The table below lists outward shift of the neighbours and maximum shift of a host atom for 8 point defects in crystals that contain selenium, calculated with PBE+D3(BJ) in the unnamed plane-wave code.

| crystal | crystal structure | defect | mean outward shift of neighbours (Å) | max. shift of a host atom (Å) |
|---|---|---|---|---|
| Mo4Te3Se4S | P3m1 | Se-on-Te antisite (site 1 of 3), cell of 48 atoms | -0.038 | 0.0 |
| WMoSe4 | P-6m2 | Se vacancy (next to 3 Mo), cell of 23 atoms | -0.045 | 0.1 |
| Al4Se3S | P3m1 | Se-on-S antisite, cell of 32 atoms | 0.049 | 0.0 |
| Hf3Se5S | P3m1 | Hf vacancy (site 3 of 3), cell of 62 atoms | -0.043 | 0.1 |
| TaWSe2S2 | P3m1 | Ta-on-W antisite, cell of 24 atoms | 0.025 | 0.0 |
| WMo3Se4S4 | Cm | Se vacancy (site 4 of 4), cell of 23 atoms | -0.045 | 0.1 |
| Pt3SnSe7S | Pm | Pt vacancy (next to 1 S and 5 Se), cell of 23 atoms | -0.098 | 0.5 |
| VMo3SeS7 | Cm | S vacancy (site 4 of 7), cell of 23 atoms | -0.017 | 0.1 |

Maximum shift of a host atom and outward shift of the neighbours run against each other here: a larger maximum shift of a host atom mostly comes with a smaller outward shift of the neighbours. The S vacancy in VMo3SeS7 and the Se-on-Te antisite in Mo4Te3Se4S do not fit the tendency. The maximum shift of a host atom of the S vacancy in VMo3SeS7 is larger (0.1 Å against 0.0 Å), while its outward shift of the neighbours is larger (-0.017 Å against -0.038 Å). The largest outward shift of the neighbours in the table belongs to the Se-on-S antisite in Al4Se3S (0.049 Å), the smallest to the Pt vacancy in Pt3SnSe7S (-0.098 Å).